### Volume per atom and effective electron mass of crystals that contain oxygen

Calculated values of volume per atom and effective electron mass for 10 crystals that contain oxygen follow. All runs used LDA in SIESTA.

```
crystal,volume per atom (Å³),electron mass (mₑ)
TiO2 (P6_3/mmc),23.70,0.945
CdGeO3 (R-3c),10.21,0.187
GeO2 (P6_222),16.00,0.443
BaSrPb2O6 (Imm2),15.17,0.431
Sr2ZrPbO6 (P4/mmm),14.22,0.227
Hf2SiGeO8 (C2/m),10.32,0.406
Sr2TiSnO6 (I4/m),12.26,0.584
ZnO (rock salt),9.38,0.207
NaCuO (I4/mmm),14.15,0.610
Zn2Ga3InO8 (R-3m),10.71,0.229
```

The effective electron mass is largest for TiO2 (0.945 mₑ) and smallest for CdGeO3 (0.187 mₑ). As a rule, a larger effective electron mass goes with a larger volume per atom in this table. Compare Hf2SiGeO8 and Sr2ZrPbO6: the effective electron mass is 0.406 mₑ against 0.227 mₑ, the volume per atom 10.32 Å³ against 14.22 Å³, so Hf2SiGeO8 combines a larger effective electron mass with a volume per atom that is smaller. The tendency also fails for Sr2TiSnO6 and BaSrPb2O6. Although the effective electron mass of Sr2TiSnO6 is larger (0.584 mₑ against 0.431 mₑ), its volume per atom is smaller (12.26 Å³ against 15.17 Å³ for BaSrPb2O6).

With LDA, volumes usually come out slightly too small and densities slightly too large.